**Overview of crystals of space group R3c that contain oxygen with calculated lattice parameter c, band gap and density**

This table gives calculated values, not measured ones: the lattice parameter c, band gap and density of 7 crystals of space group R3c that contain oxygen, obtained with r2SCAN+rVV10 in VASP. The formula alone fixes the mean atomic mass, so this column is not a calculated result.

<table>
<tr><th>crystal</th><th>mean atomic mass (u)</th><th>c (Å)</th><th>band gap (eV)</th><th>density (g/cm³)</th></tr>
<tr><td>LiTaO3</td><td>47</td><td>13.7832</td><td>4.3</td><td>7.502</td></tr>
<tr><td>VCrO3</td><td>30</td><td>13.6145</td><td>0.4</td><td>5.050</td></tr>
<tr><td>VFeO3</td><td>31</td><td>13.5556</td><td>0.0</td><td>5.168</td></tr>
<tr><td>AlBiO3</td><td>57</td><td>13.2503</td><td>3.3</td><td>8.600</td></tr>
<tr><td>ScBiO3</td><td>60</td><td>14.3019</td><td>3.5</td><td>7.368</td></tr>
<tr><td>ScGaO3</td><td>33</td><td>13.7209</td><td>4.6</td><td>5.094</td></tr>
<tr><td>BiFeO3</td><td>63</td><td>13.7216</td><td>1.8</td><td>8.488</td></tr>
</table>

The density ranges from 5.050 g/cm³ for VCrO3 to 8.600 g/cm³ for AlBiO3. Crystals with a higher density mostly have a higher mean atomic mass as well. LiTaO3 departs from this tendency: its density is higher than that of ScBiO3 (7.502 g/cm³ against 7.368 g/cm³), yet its mean atomic mass is lower (47 u against 60 u). Among the 3 crystals that contain bismuth, the mean density is 8.152 g/cm³, against 5.704 g/cm³ for all other entries.